The table below lists the change in volume per atom and distance to the site's neighbours of 9 point defects in crystals that contain oxygen, all calculated with MACE-MPA-0 in MACE.

```
crystal    crystal structure                                            defect  change in volume (%)  mean distance to neighbours (Å)
AlGaIn2O6              P-6m2                                           4.17% P                   3.4                           2.1349
SrSnCO                  P3m1                        Cl-doped, cell of 36 atoms                   2.1                           2.7347
AlGaO3                    Cm                                            25% Sn                   4.3                           2.1096
MgAlInO4                 R3m                        Hg-doped, cell of 28 atoms                   4.8                           2.2151
MgZn2CdO4                R3m                                             25% P                   8.3                           2.5721
Ba2TiSnO6              Fm-3m                        Fe-doped, cell of 40 atoms                   0.6                           2.0447
TiO2                    Pnnm  3.12% H, −1.5% biaxial strain in the (100) plane                   0.3                           2.0955
ScBO3                   R-3c                        Ge-doped, cell of 40 atoms                   0.7                           1.7908
SrTiO3                I4/mcm                         K-doped, cell of 40 atoms                   5.9                           2.3411
```

Crystals with a larger distance to the site's neighbours mostly had a larger change in volume per atom as well. One case ran the other way: Cl-doped SrSnCO, with the larger distance to the site's neighbours (2.7347 Å against 2.2151 Å for Hg-doped MgAlInO4), had a change in volume per atom of 2.1 %, smaller than the 4.8 % of Hg-doped MgAlInO4. AlGaO3 with 25% Sn and TiO2 with 3.12% H had nearly the same distance to the site's neighbours (2.1096 Å and 2.0955 Å) but clearly different values of change in volume per atom (4.3 % and 0.3 %).